**Computed elastic constant C44, elastic constant C12, longitudinal speed of sound and elastic constant C11 of some crystals of two elements**

For 7 crystals of two elements, the following table gives the elastic constant C44, elastic constant C12, longitudinal speed of sound and elastic constant C11. All values were calculated with PBE+D3(BJ), using GPAW.

| crystal | C44 (GPa) | C12 (GPa) | longitudinal speed of sound (km/s) | C11 (GPa) |
|---|---|---|---|---|
| AlP (zinc blende) | 62 | 67.7 | 7.990 | 130.40 |
| CuH (wurtzite) | 36 | 105.5 | 5.011 | 173.09 |
| LiI (rock salt) | 17 | 13.7 | 3.293 | 47.81 |
| LiCl (rock salt) | 28 | 22.8 | 5.836 | 73.14 |
| ZnSe (wurtzite) | 22 | 49.9 | 4.333 | 101.85 |
| LiBr (rock salt) | 22 | 18.3 | 4.030 | 58.63 |
| CuCl (wurtzite) | 8 | 50.3 | 3.981 | 64.13 |

- There is a tendency for longitudinal speed of sound and elastic constant C44 to go together: a higher longitudinal speed of sound generally comes with a higher elastic constant C44.
- Compare LiCl with CuH. The longitudinal speed of sound of LiCl is 5.836 km/s, that of CuH 5.011 km/s, and yet the elastic constant C44 of LiCl (28 GPa) is lower than that of CuH (36 GPa).
- Along LiCl 5.836 km/s, LiBr 4.030 km/s, LiI 3.293 km/s, where one element moves down its group while the rest stay the same, the longitudinal speed of sound decreases step by step.
- The highest longitudinal speed of sound in the table belongs to AlP, at 7.990 km/s, and the lowest to LiI, at 3.293 km/s.